The table lists lattice parameter a, band gap and density for 10 crystals of space group I-4, calculated with SOGGA in VASP 6.6.1.

| crystal | a (Å) | band gap (eV) | density (g/cm³) |
|---|---|---|---|
| LaYV2O8 | 5.080 | 2.78 | 5.1 |
| CaMgGaAgSe4 | 6.106 | 1.36 | 4.3 |
| Al4SeC2S | 5.089 | 1.25 | 3.2 |
| NaGa2AgSe4 | 6.187 | 0.97 | 4.9 |
| NaGa2AgTe4 | 6.555 | 0.75 | 5.2 |
| In4SeC2S | 5.593 | 0.51 | 5.9 |
| In2CuAgSe4 | 5.867 | 0.00 | 5.9 |
| LiCuHgPbTe4 | 6.389 | 0.00 | 6.6 |
| GaInCuAgSe4 | 5.816 | 0.00 | 5.8 |
| Cu2ZnSnSe4 | 5.640 | 0.00 | 5.8 |

There is a general tendency for a larger band gap to go with a lower density. The comparison of LaYV2O8 with Al4SeC2S runs against the tendency: the band gap of LaYV2O8 is larger (2.78 eV against 1.25 eV), whereas its density is higher (5.1 g/cm³ against 3.2 g/cm³). Here, too, the tendency does not hold. For In4SeC2S, the band gap is larger than for GaInCuAgSe4 (0.51 eV and 0.00 eV), whereas the density is higher (5.9 g/cm³ and 5.8 g/cm³). Among the 4 crystals that contain copper, the band gap averages 0.00 eV. For the remaining crystals, the average is 1.27 eV.